**Table of lattice parameter a and formation energy for crystals of space group P6_3/m**

The table holds calculated lattice parameter a and formation energy for 10 crystals of space group P6_3/m. The method was PBEsol, and the program was the unnamed code.

```
crystal	a (Å)	formation energy (eV/atom)
Nb3S4	9.54	-1.2623
Sn3P4	10.70	0.2607
Ti4Al3	7.58	-0.3393
Si3Sb4	10.85	0.3947
Sn3As4	10.97	0.1837
Ge3N4	8.06	-0.1560
Ge3As4	10.27	0.2184
BaMo3Te3	9.43	-0.6192
LaBr3	7.92	-2.2045
Ge3P4	9.87	0.2397
```

As a rule, the lattice parameter a is larger in the crystals whose formation energy is higher. The rule is not strict. Sn3P4 has a higher formation energy than Sn3As4 (0.2607 eV/atom against 0.1837 eV/atom). Yet its lattice parameter a is smaller: 10.70 Å against 10.97 Å.

Going down the group in Ge3N4 -0.1560 eV/atom, Ge3P4 0.2397 eV/atom, Ge3As4 0.2184 eV/atom, the formation energy does not follow a single trend. Si3Sb4 has the highest formation energy in the table, 0.3947 eV/atom. The lowest formation energy belongs to LaBr3, with -2.2045 eV/atom.